# Table of formation energy and volume per atom for crystals that contain scandium

Below you find the formation energy and volume per atom of 12 crystals that contain scandium. None of these values were measured. They were calculated with SevenNet-l3i5+D3(BJ) in SevenNet. The mean atomic mass is not a calculated result. It follows directly from the chemical formula.

```
crystal     structure  formation energy (eV/atom)  volume per atom (Å³)  mean atomic mass (u)
YScAl3N5         Imm2                     -1.4032                 10.29                  28.5
ScGaO3            R3c                     -2.7346                 10.77                  32.5
ScGa2InO6       P-3m1                     -2.2839                 11.44                  39.5
ScTaO4           P2/c                     -3.2361                 11.78                  48.3
YSc4N5           R-3m                     -2.0375                 11.82                  33.9
ScZn3GaO6         R3m                     -1.9396                 12.00                  37.0
ScTaO4           Cmmm                     -3.1903                 12.01                  48.3
MgSc2PbO6        Imm2                     -2.5323                 12.25                  41.7
LuScO3            R3m                     -3.6299                 13.06                  53.6
Y2ScInO6           R3                     -3.1079                 13.37                  43.4
Sc2AlGaSe6         Cm                     -1.1235                 22.70                  66.0
ScAgSe2           R3m                     -1.0894                 23.23                  77.7
```

Does the volume per atom depend on the formation energy here? The table gives no clear sign of it. Which crystal has the highest formation energy? The answer is ScAgSe2, with -1.0894 eV/atom. The lowest formation energy is found for LuScO3, with -3.6299 eV/atom. Take the 8 crystals that contain oxygen. Their formation energy averages -2.8318 eV/atom. The other crystals average -1.4134 eV/atom.